We calculate the minimum direct gap and electron affinity of 9 films that contain nitrogen with PW91, using Quantum ESPRESSO, and collect the results in the table below. We relax the crystal structures with PBEsol before these calculations.

```
crystal              crystal structure                    film  minimum direct gap (eV)  electron affinity (eV)
RbC2N3(010)                       Pbcm                   9.8 Å                     4.47                     1.8
Zr3Si3Br2N6F4(010)                   –  7 Å, Br at the surface                     2.87                     3.0
AlN(10-10)                    wurtzite                  13.5 Å                     2.87                     2.9
AlBN2(010)                      Pmc2_1                  15.0 Å                     2.13                     3.2
Sc2Al3Ga5N10(11-20)                  –  8 Å, Sc at the surface                     2.10                     2.4
Y2Al3Ga5N10(11-20)                   –   8 Å, Y at the surface                     1.74                     2.0
Si3N4(0001)                     P6_3/m                   4.4 Å                     1.37                     4.6
InN(11-20)                    wurtzite                   3.5 Å                     1.32                     4.4
Cs2NF(100)                           –  7 Å, Cs at the surface                     0.73                     3.4
```

The minimum direct gap ranges from 0.73 eV for Cs2NF(100) to 4.47 eV for RbC2N3(010). Most crystals that have a larger electron affinity show a smaller minimum direct gap. One departure is seen for Zr3Si3Br2N6F4(010), whose electron affinity of 3.0 eV is larger than the 2.0 eV of Y2Al3Ga5N10(11-20), while its minimum direct gap of 2.87 eV is larger than the 1.74 eV of Y2Al3Ga5N10(11-20).